# Summary of electron affinity, mean nearest-neighbour distance and band gap for films that contain arsenic

The following table summarises electron affinity, mean nearest-neighbour distance and band gap for 7 films that contain arsenic. The values were computed in SIESTA 5.4.2 at the AM05 level.

| crystal | crystal structure | film | electron affinity (eV) | mean nearest-neighbour distance (Å) | band gap (eV) |
|---|---|---|---|---|---|
| SbAs(11-20) | R3m | 10.1 Å | 4.36 | 2.6538 | 0.22 |
| Cd2Si2AsP3(11-20) | – | 8 Å, As at the surface | 4.44 | 2.3112 | 0.48 |
| BaZn2As2(101) | I4/mmm | 7.8 Å | 3.57 | 2.6527 | 0.72 |
| GaAs(110) | zinc blende | 16.0 Å | 3.84 | 2.4617 | 0.94 |
| GaIn4As4P(100) | I-4m2 | 8.4 Å | 3.80 | 2.5663 | 1.01 |
| Zn3AsP5(001) | – | 14 Å, As at the surface | 3.04 | 2.2478 | 1.46 |
| AgAsO2(001) | C2 | 18.9 Å | 2.75 | 1.9246 | 2.29 |

The band gap and the electron affinity tend to move in opposite directions, a larger band gap usually being accompanied by a smaller electron affinity. The tendency does not hold for Cd2Si2AsP3(11-20) compared with SbAs(11-20). With band gap values of 0.48 eV and 0.22 eV, their electron affinities are 4.44 eV and 4.36 eV, so the electron affinity of Cd2Si2AsP3(11-20) is larger. The band gap is largest for AgAsO2(001), with 2.29 eV, and smallest for SbAs(11-20), with 0.22 eV.